Calculated maximum gap near the Fermi level, change in volume per atom and distance to the site's neighbours of point defects in crystals that contain gallium

Listed below are 12 point defects in crystals that contain gallium with their maximum gap near the Fermi level, change in volume per atom and distance to the site's neighbours. All values were calculated with PBEsol, using VASP 6.6.1.

| crystal | crystal structure | defect | max. gap near the Fermi level (eV) | change in volume (%) | mean distance to neighbours (Å) |
|---|---|---|---|---|---|
| Sc3Ga2N5 | C2/m | C-doped, cell of 30 atoms | 0.566 | 1.1 | 2.20 |
| Al5Ga2As7 | C2 | Si-doped, cell of 28 atoms | 1.299 | 0.1 | 2.41 |
| Ga2AsP | P3m1 | Se-doped, cell of 32 atoms | 0.406 | 1.6 | 2.55 |
| Al5GaSb6 | Pm | Sn-doped, cell of 24 atoms | 0.248 | 2.2 | 2.85 |
| GaAlAs2 | Cm | 6.25% Se, −0.8% biaxial strain in the (100) plane | 0.677 | 0.2 | 2.54 |
| GaIn2P3 | P3m1 | Ge-doped, +0.5% biaxial strain in the (0001) plane, cell of 24 atoms | 0.476 | -0.9 | 2.40 |
| GaAl3N4 | Pm | 8.33% Sc | 3.490 | 2.0 | 2.05 |
| Al2Ga2AsP3 | Pm | 12.5% Pb, +3.6% biaxial strain in the (100) plane | 0.511 | 0.8 | 2.71 |
| Ga2O3 | C2/m | 8.33% N | 1.008 | 1.1 | 1.93 |
| Sc3GaInN5 | Cm | Mg-doped, cell of 30 atoms | 1.200 | -0.5 | 2.24 |
| Ga3AlN4 | Cm | 8.33% Zn | 2.152 | 0.2 | 1.99 |
| Al2Ga2InN5 | Cm | 20% C | 0.782 | 2.8 | 2.02 |

Al2Ga2InN5 with 20% C has the largest change in volume per atom in the table, at 2.8 %, and Ge-doped GaIn2P3 the smallest, at -0.9 %. Knowing the maximum gap near the Fermi level of a crystal in this table says little about its change in volume per atom.